The maximum atomic spin moment and density of states near the Fermi level of 12 point defects in crystals that contain vanadium appear in the table that follows. They come from calculations with r2SCAN, carried out in the unnamed plane-wave code. The crystal structures had been relaxed beforehand with PBEsol.

\begin{tabular}{lrrrr}
\hline
crystal & crystal structure & defect & max. spin moment of an atom (μB) & DOS within 0.4 eV of the Fermi level (states/eV per atom) \\
\hline
Nb2VWO8 & Cmm2 & Nb vacancy (site 2 of 2), cell of 23 atoms & 1.2 & 0.13 \\
Hf2TiVO8 & P2/m & V-on-Hf antisite, cell of 24 atoms & 0.9 & 0.17 \\
V3CrO8 & Cmmm & Sc-doped, cell of 24 atoms & 2.1 & 0.21 \\
Hf3VN4 & Cmmm & C-doped, cell of 32 atoms & 1.7 & 0.22 \\
NbVO4 & P2\_1 & Nb vacancy, cell of 35 atoms & 1.2 & 0.21 \\
VCo2Sn & Heusler & Bi-doped, cell of 32 atoms & 1.2 & 0.58 \\
Hf5VC2N4 & Cm & Ti-doped, cell of 36 atoms & 1.5 & 0.24 \\
VPbO3 & P4mm & O vacancy (1-fold site), cell of 29 atoms & 1.7 & 0.14 \\
TiV3O8 & P2/m & 16.7\% Sc & 0.9 & 0.27 \\
NbVC2 & P-6m2 & Nb-on-V antisite, cell of 36 atoms & 0.6 & 0.54 \\
Ti3VO8 & Cmmm & H interstitial, cell of 25 atoms & 1.0 & 0.18 \\
V2O3 & R-3c & O vacancy, cell of 39 atoms & 1.5 & 0.53 \\
\hline
\end{tabular}

No crystal in the table exceeds the density of states near the Fermi level of Bi-doped VCo2Sn, which is 0.58 states/eV per atom, and none falls below that of the Nb vacancy in Nb2VWO8, which is 0.13 states/eV per atom. No clear tendency links the densities of states near the Fermi level to the maximum atomic spin moments of these crystals. Of the crystals listed, 8 contain oxygen. Their mean density of states near the Fermi level is 0.23 states/eV per atom, against 0.40 states/eV per atom for the others. Although the Nb-on-V antisite in NbVC2 and the O vacancy in V2O3 share practically the same density of states near the Fermi level (0.54 states/eV per atom, 0.53 states/eV per atom), their maximum atomic spin moments of 0.6 μB and 1.5 μB are clearly apart.